## Minimum optical phonon frequency and density of states near the Fermi level of crystals that contain copper

The values of minimum optical phonon frequency and density of states near the Fermi level in this table are calculated, not measured. They come from PBE+D3(BJ) runs in VASP for 10 crystals that contain copper.

```
crystal,structure,min. optical phonon at Γ (cm⁻¹),DOS within 0.2 eV of the Fermi level (states/eV per atom)
Ga2Cu,P4/mmm,70,0.3
Cu3Au,Cu3Au type,129,0.3
Al2Cu,I4/mmm,169,0.3
GaCuO2,P4mm,89,0.4
In2Cu,I4/mmm,52,0.4
CuSn2,I4/mmm,38,0.4
CuBi2,I4/mmm,24,0.5
CuSnO2,I4mm,159,0.6
CuSe,P4/nmm,112,0.7
CuS,P4/nmm,135,0.9
```

Knowing the density of states near the Fermi level of a crystal in this table says little about its minimum optical phonon frequency.